## Calculated bulk modulus and mean nearest-neighbour distance for crystals of four elements

The table below lists the bulk modulus and mean nearest-neighbour distance of 7 crystals of four elements, all calculated with PET-OMat-S in UPET.

| crystal | structure | bulk modulus (GPa) | mean nearest-neighbour distance (Å) |
|---|---|---|---|
| V2IrRuO6 | R3 | 208.1 | 2.04 |
| TiVCN | P3m1 | 274.5 | 2.11 |
| ScGaInN3 | C2/c | 174.8 | 2.19 |
| CoPtRu2Si8 | P2/m | 157.9 | 2.39 |
| Ti2Fe8WMo | P3m1 | 145.2 | 2.46 |
| Zr2CuAgSi4 | P-4m2 | 123.7 | 2.64 |
| K4Li2AsP | Amm2 | 16.5 | 2.92 |

K4Li2AsP shows the largest mean nearest-neighbour distance in this set, 2.92 Å, and V2IrRuO6 the smallest, 2.04 Å. On the whole, the bulk modulus runs against the mean nearest-neighbour distance: where the mean nearest-neighbour distance is larger, the bulk modulus tends to be lower. TiVCN and V2IrRuO6 break the pattern: TiVCN has the larger mean nearest-neighbour distance of the two (2.11 Å versus 2.04 Å), and still its bulk modulus (274.5 GPa) is higher than that of V2IrRuO6 (208.1 GPa). Not every crystal here is necessarily one that can be made. Calculations of this kind do not settle that question, and some entries exist only on paper.